# Crystals that contain magnesium and their calculated minimum direct gaps

For 9 crystals that contain magnesium, the minimum direct gaps were calculated with PBE, using CP2K, and the results are collected in the table. Lattice and atomic positions were taken from an earlier relaxation carried out with LDA. The mean atomic mass is given for reference and is obtained from the formula alone. Calculations of this kind do not show whether all of these crystals can be made, and some of them exist only on paper.

```
crystal,structure,minimum direct gap (eV),mean atomic mass (u)
Sr2MgWO6,I4/m,3.20,47.9
Mg2SeS,R3m,2.68,39.9
MgSiO3,R-3,6.58,20.1
Mg2GeSnO6,R3,3.55,33.6
MgIn2SiO6,I4/m,0.98,37.8
MgGeO3,R-3,4.34,29.0
MgSnO3,R-3,3.11,38.2
Mg2TiGeO6,R3,3.42,26.5
MgZn2CdO4,P4mm,2.09,41.4
```

The minimum direct gap spans from 0.98 eV for MgIn2SiO6 to 6.58 eV for MgSiO3. In most pairs of crystals, the one with the larger minimum direct gap has the lower mean atomic mass.

Sr2MgWO6 and MgIn2SiO6 go against this tendency: Sr2MgWO6 has the larger minimum direct gap (3.20 eV against 0.98 eV), yet its mean atomic mass is higher, 47.9 u against 37.8 u. Moving one element down its group gives the series MgSiO3 6.58 eV, MgGeO3 4.34 eV, MgSnO3 3.11 eV, and the minimum direct gap falls throughout.